**Calculated defect formation energy, maximum shift of a host atom and outward shift of the neighbours of point defects in crystals that contain sulfur**

Calculations with PET-OMat-S in UPET 0.3.1 give the defect formation energy, maximum shift of a host atom and outward shift of the neighbours of the 10 point defects in crystals that contain sulfur listed in the table below.

```
crystal,crystal structure,defect,defect formation energy (eV),max. shift of a host atom (Å),mean outward shift of neighbours (Å)
Li4SiGeS6,Cm,"S vacancy (site 3 of 4), cell of 35 atoms",2.542,0.637,-0.1
TaCu3S4,P-43m,"S-on-Cu antisite, cell of 32 atoms",1.384,0.920,0.3
Cd2SeS,R3m,"S-on-Se antisite (site 2 of 2), cell of 32 atoms",-0.053,0.091,-0.1
TaPbS2,P6_3/mmc,"Pb-on-S antisite, cell of 32 atoms",3.509,1.176,0.1
CrCuS2,R3m,"S vacancy (4-fold site), cell of 27 atoms",3.487,0.067,0.0
ZrTiS4,P2_1/m,"S vacancy (next to 1 Ti and 2 Zr), cell of 23 atoms",1.862,0.542,0.3
Mg4CdS5,R3m,"Mg vacancy (site 2 of 4), cell of 29 atoms",5.735,0.163,0.1
CdZnS2,P3m1,"Cd-on-Zn antisite (site 2 of 2), cell of 32 atoms",0.283,0.141,0.1
K2SnAs2S6,P-3,"K vacancy, cell of 32 atoms",2.830,0.372,-0.1
V2SiS2N2,P-6m2,"Si-on-S antisite, cell of 28 atoms",2.362,0.153,0.0
```

The defect formation energy spans a range from -0.053 eV for the S-on-Se antisite in Cd2SeS up to 5.735 eV for the Mg vacancy in Mg4CdS5. For the crystals at hand, the defect formation energy does not follow the maximum shift of a host atom in any recognisable way.

Each defect is taken as neutral, and its energy is given for exchange of atoms with the pure elements.